Calculated values of elastic constant C11 and elastic constant C33 for 14 crystals of space group P-62m follow. Method: PET-OMat-S. Program: UPET. Unlike the other columns, the mean atomic mass comes from the formula alone.

| crystal | mean atomic mass (u) | C11 (GPa) | C33 (GPa) |
|---|---|---|---|
| VCoSi | 46.0 | 316.91 | 261.5 |
| SrLiP | 41.8 | 67.12 | 96.7 |
| ZrHfAl2Au2 | 119.6 | 188.82 | 180.7 |
| Cs3NbAl2Ge3 | 84.8 | 66.70 | 37.3 |
| Ti3V3Si2Ge | 47.2 | 258.87 | 183.0 |
| YAlPt | 103.7 | 141.48 | 137.8 |
| Ti3P2S3 | 37.7 | 218.62 | 125.5 |
| AlAu5 | 168.6 | 128.38 | 173.4 |
| Hf3P2S3 | 86.7 | 231.58 | 152.2 |
| Zr12MnNiTe4 | 95.5 | 165.96 | 130.2 |
| K5LiSe3 | 48.8 | 27.58 | 22.8 |
| LaMgTl | 122.5 | 72.28 | 82.2 |
| Zr3P2S3 | 54.0 | 217.30 | 131.3 |
| Co3W3SiGe2 | 100.2 | 368.96 | 345.6 |

Where the elastic constant C33 is higher, the elastic constant C11 is mostly higher as well. AlAu5 and Ti3P2S3 run against the tendency. AlAu5 has the higher elastic constant C33, 173.4 GPa against 125.5 GPa, yet the lower elastic constant C11, 128.38 GPa against 218.62 GPa.